We calculated defect formation energy, outward shift of the neighbours and maximum shift of a host atom for 6 point defects in crystals that contain palladium with r2SCAN+D3(BJ), using the unnamed plane-wave code. The table gives the results.

\begin{tabular}{lrrrrr}
\hline
crystal & crystal structure & defect & defect formation energy (eV) & mean outward shift of neighbours (Å) & max. shift of a host atom (Å) \\
\hline
LiPd2Ge & Heusler & Li-on-Pd antisite, cell of 32 atoms & 0.091 & -0.001 & 0.04 \\
NbCuPd6 & P4/mmm & Cu-on-Nb antisite, cell of 32 atoms & 2.114 & -0.001 & 0.01 \\
Hf2Pd & antifluorite & Pd vacancy, cell of 23 atoms & 2.941 & -0.113 & 0.11 \\
PdPt5Se12 & C2/m & Pt vacancy (site 2 of 3), cell of 35 atoms & 3.182 & -0.132 & 0.59 \\
Ta2PdSe3S3 & Cm & Ta vacancy (next to 4 S and 3 Se), cell of 26 atoms & 6.371 & -0.102 & 1.53 \\
PdF5 & C2/c & Pd vacancy, cell of 35 atoms & 6.711 & -0.177 & 0.79 \\
\hline
\end{tabular}

Where the defect formation energy is higher, the outward shift of the neighbours is mostly smaller. One exception is the Ta vacancy in Ta2PdSe3S3 compared with the Pd vacancy in Hf2Pd: its defect formation energy is higher (6.371 eV against 2.941 eV), but its outward shift of the neighbours is larger (-0.102 Å against -0.113 Å). Only neutral defects are considered. Atoms are exchanged with the pure elements.